Calculated ionisation energy, electron affinity and minimum direct gap for films that contain aluminium

We consider 9 films that contain aluminium. Their ionisation energy, electron affinity and minimum direct gap were computed in SIESTA at the vdW-DF level and are listed below. Before these calculations, all structures were relaxed with PBE.

| crystal | crystal structure | film | ionisation energy (eV) | electron affinity (eV) | minimum direct gap (eV) |
|---|---|---|---|---|---|
| Al6Ga4As5P5(100) | – | 8 Å, P at the surface | 5.437 | 4.01 | 1.433 |
| AlGa4As5(010) | Cm | 4.1 Å | 5.262 | 3.51 | 1.942 |
| Al3Ga2As5(100) | – | 8 Å, As at the surface | 5.264 | 3.91 | 1.353 |
| AlGaO3(100) | C2/m | 5.9 Å | 7.037 | 3.99 | 3.045 |
| Al5As2N3(100) | I-4m2 | 3.5 Å | 3.747 | 3.37 | 0.379 |
| AlBN2(11-20) | P3m1 | 8.6 Å | 5.226 | 2.49 | 2.736 |
| Al2O3(0001) | R-3c | 4.4 Å | 5.830 | 2.44 | 3.394 |
| Al6Ga4Sb5As5(100) | – | 8 Å, Sb at the surface | 4.550 | 3.79 | 0.764 |
| Al2PN(11-20) | R3m | 3.5 Å | 5.867 | 3.10 | 2.876 |

On the whole, the minimum direct gap is larger where the ionisation energy is higher. This is a tendency, not a law. Al6Ga4As5P5(100) is an exception. Its ionisation energy is higher than that of AlBN2(11-20) (5.437 eV against 5.226 eV). Yet its minimum direct gap, 1.433 eV, is smaller than that of AlBN2(11-20), 2.736 eV. Take Al3Ga2As5(100), with an ionisation energy of 5.264 eV, and AlBN2(11-20), with 5.226 eV. The two are close. The minimum direct gap, at 1.353 eV and 2.736 eV, is not. The minimum direct gap reaches its maximum for Al2O3(0001) and its minimum for Al5As2N3(100). The two values are 3.394 eV and 0.379 eV. Consider the 5 crystals that contain arsenic. Their mean minimum direct gap is 1.174 eV. The remaining crystals average 3.013 eV.